For 9 gallium vacancies in crystals that contain arsenic we calculated the outward shift of the neighbours and maximum shift of a host atom with PBE in the unnamed code, and the results are in the table below.

```
crystal      crystal structure                                                                                defect  mean outward shift of neighbours (Å)  max. shift of a host atom (Å)
GaAs               zinc blende                                                          Ga vacancy, cell of 53 atoms                                −0.202                           0.20
Ga4As3P                    R3m  Ga vacancy (site 2 of 4), −0.5% biaxial strain in the (0001) plane, cell of 31 atoms                                −0.217                           0.27
GaInAs2                   Amm2                                            Ga vacancy (site 2 of 2), cell of 31 atoms                                −0.192                           0.29
Ga3InSb3As                Amm2                                  Ga vacancy (next to 2 As and 2 Sb), cell of 31 atoms                                −0.149                           0.29
AlGaBAs3                  P3m1                                                          Ga vacancy, cell of 23 atoms                                −0.232                           0.31
Ga2In2Sb3As                R3m                                  Ga vacancy (next to 1 As and 3 Sb), cell of 31 atoms                                −0.240                           0.34
GaIn2SbAs2                P3m1                                  Ga vacancy (next to 1 As and 3 Sb), cell of 47 atoms                                −0.313                           0.40
GaInSbAs                  P3m1                                           Ga vacancy (next to 4 As), cell of 35 atoms                                −0.071                           0.47
Ga4SbAsP2                  R3m                                   Ga vacancy (next to 3 P and 1 Sb), cell of 31 atoms                                −0.181                           0.49
```

For these crystals, knowing the maximum shift of a host atom tells you little about the outward shift of the neighbours. The maximum shift of a host atom ranges from 0.20 Å for the Ga vacancy in GaAs up to 0.49 Å for the Ga vacancy in Ga4SbAsP2. If we split the table, the 5 crystals that contain antimony average 0.40 Å in maximum shift of a host atom, and the remaining ones 0.27 Å.